## Net spin moment per atom, mean nearest-neighbour distance and density for a set of crystals of space group R-3m

For 8 crystals of space group R-3m, the net spin moment per atom, mean nearest-neighbour distance and density were calculated with PBEsol, using VASP 6.6.1, and are given in the following table.

```
crystal	net moment per atom (μB)	mean nearest-neighbour distance (Å)	density (g/cm³)
FeCo2Ni4	1.173	2.4433	9.3
Li3Fe3TeO8	0.867	2.0263	4.8
Fe2NF	0.717	1.9017	5.8
Li2Cr3SO8	0.571	1.8797	4.0
Fe2PI	0.481	2.3689	7.3
NiAgPt2	0.264	2.6178	16.1
Li3PdRu3O8	0.200	2.0548	6.2
Gd2SeS	0.000	2.7869	7.9
```

Crystals with a higher density tend to have a larger mean nearest-neighbour distance as well. Of FeCo2Ni4 and Gd2SeS, it is FeCo2Ni4 that has the higher density (9.3 g/cm³, against 7.9 g/cm³ for Gd2SeS). Its mean nearest-neighbour distance, however, is smaller: 2.4433 Å against 2.7869 Å. With respect to the density, the extremes are NiAgPt2 at 16.1 g/cm³ and Li2Cr3SO8 at 4.0 g/cm³.